Band gaps of crystals that contain calcium: calculated values

The table lists the band gaps of 11 crystals that contain calcium, as calculated with PBE+D3 in CP2K. The structures used here had been relaxed beforehand with PBEsol. Unlike the other columns, the mean atomic mass follows directly from the formula.

\begin{tabular}{lrrr}
\hline
crystal & structure & mean atomic mass (u) & band gap (eV) \\
\hline
CaLiAlF6 & P312 & 21 & 7.87 \\
CaHgSb & P-62m & 121 & 0.00 \\
Ca2Ga2HgO6 & R-3m & 47 & 0.70 \\
Ba2CaSi6 & P-3m1 & 54 & 0.00 \\
CaZn3O4 & R3m & 38 & 1.08 \\
CaClF & P4/nmm & 32 & 5.63 \\
Ca6GeSnO2 & P4/mmm & 46 & 0.00 \\
Sr3Ca3Zn2Au2 & Amm2 & 91 & 0.00 \\
CaLi4N2 & I4\_1/amd & 14 & 1.40 \\
Ca6GeSnO2 & Fm-3m & 46 & 0.00 \\
CaCdO2 & P4/mmm & 46 & 0.44 \\
\hline
\end{tabular}

Where the mean atomic mass is higher, the band gap is mostly smaller. This tendency is not followed by Ca2Ga2HgO6 and Ca6GeSnO2 (P4/mmm). Although Ca2Ga2HgO6 has the higher mean atomic mass (47 u, compared with 46 u for Ca6GeSnO2 (P4/mmm)), its band gap of 0.70 eV is larger than the 0.00 eV of Ca6GeSnO2 (P4/mmm).

It is not shown by calculations of this kind whether all of these crystals can be made, and some of them exist only on paper.